Each row holds one of 8 crystals that contain sulfur. The columns give transverse speed of sound and Young's modulus. The values come from calculations with SevenNet-l3i5 in SevenNet 0.13.0.

```
crystal,structure,transverse speed of sound (km/s),Young's modulus (GPa)
Ca2ZnCdS4,P4/mmm,2.938,83
LaFeS3,cubic perovskite,2.296,76
LiTi2SbS6,R3,2.295,49
CdCu2SiSe2S2,Fmm2,2.132,58
GaInS2,P4/mmm,2.121,59
Zn4Te2SeS,Amm2,2.008,54
NaInS2,Pna2_1,1.839,28
TaPb2BiS6,C2/m,1.397,35
```

The Young's modulus and the transverse speed of sound tend to rise together in this table. Compare GaInS2 with LiTi2SbS6. The Young's modulus of GaInS2 is higher: 59 GPa against 49 GPa. The transverse speed of sound of GaInS2 is lower: 2.121 km/s against 2.295 km/s. The Young's modulus is highest for Ca2ZnCdS4 (83 GPa). It is lowest for NaInS2 (28 GPa).